### Data on lattice parameter a and maximum zone-centre phonon frequency without LO shift for crystals with the rock-salt structure

The table below holds the lattice parameter a and maximum zone-centre phonon frequency without LO shift of 10 crystals with the rock-salt structure, obtained from PW91 calculations performed in Quantum ESPRESSO 7.5.

| crystal | a (Å) | max. phonon at Γ, no LO shift (cm⁻¹) |
|---|---|---|
| KCl | 6.351 | 128.9 |
| YSb | 6.199 | 158.7 |
| YAs | 5.823 | 177.8 |
| YP | 5.667 | 239.6 |
| InN | 4.698 | 247.2 |
| HfC | 4.653 | 423.8 |
| ScN | 4.509 | 285.3 |
| TiC | 4.333 | 509.1 |
| ZnO | 4.324 | 211.5 |
| TiN | 4.247 | 505.5 |

At the extremes of maximum zone-centre phonon frequency without LO shift lie TiC, with 509.1 cm⁻¹, and KCl, with 128.9 cm⁻¹. A larger lattice parameter a mostly goes with a lower maximum zone-centre phonon frequency without LO shift. Compared with ZnO, HfC has a larger lattice parameter a, 4.653 Å against 4.324 Å, and nevertheless a higher maximum zone-centre phonon frequency without LO shift, 423.8 cm⁻¹ against 211.5 cm⁻¹. Although InN and HfC share almost the same lattice parameter a (4.698 Å, 4.653 Å), their maximum zone-centre phonon frequencies without LO shift differ clearly, at 247.2 cm⁻¹ and 423.8 cm⁻¹.